Results for crystals that contain oxygen: density and mean nearest-neighbour distance

For 16 crystals that contain oxygen, the density and mean nearest-neighbour distance were calculated with PET-OMat-S in UPET. The results are given below. No calculation is needed for the mean atomic mass, which is fixed by the formula.

```
crystal      structure  density (g/cm³)  mean nearest-neighbour distance (Å)  mean atomic mass (u)
Li4VInO6            Cm              3.3                                 1.83                    24
La2Zr2O7         Fd-3m              5.9                                 2.18                    52
LuGaIn2O6        P-6m2              7.2                                 2.09                    57
K2BaGeO4           I-4              3.5                                 2.13                    44
Bi2SO2            Pnnm              8.7                                 2.41                    96
Sr2MnWO6         Fm-3m              6.2                                 2.15                    51
Ag2GePbO4        P-6m2              7.0                                 2.11                    70
Ta2NbPO10           Pm              5.7                                 1.78                    46
BeO        zinc blende              2.9                                 1.66                    13
BaPbO3        P6_3/mmc              7.1                                 2.39                    79
Sc2O3             C2/m              3.7                                 2.05                    28
ZnCdO2          Pmn2_1              6.0                                 2.05                    52
MgZn3O4             Cm              4.8                                 1.99                    36
LiO           P6_3/mmc              2.3                                 1.81                    11
CrTeO6            P4mm              4.3                                 1.78                    34
WGeO4             Pnna              6.5                                 1.93                    53
```

- At 2.41 Å, the mean nearest-neighbour distance of Bi2SO2 is the largest in the set. The mean nearest-neighbour distance of BeO, 1.66 Å, is the smallest.
- As a rule, the mean nearest-neighbour distance rises as the mean atomic mass rises, although individual crystals deviate.
- One exception is WGeO4 compared with K2BaGeO4. Its mean atomic mass of 53 u exceeds the 44 u of K2BaGeO4, while its mean nearest-neighbour distance of 1.93 Å is smaller than the 2.13 Å of K2BaGeO4.

Whether each of these crystals can actually be made is not shown by such calculations, and some exist only on paper.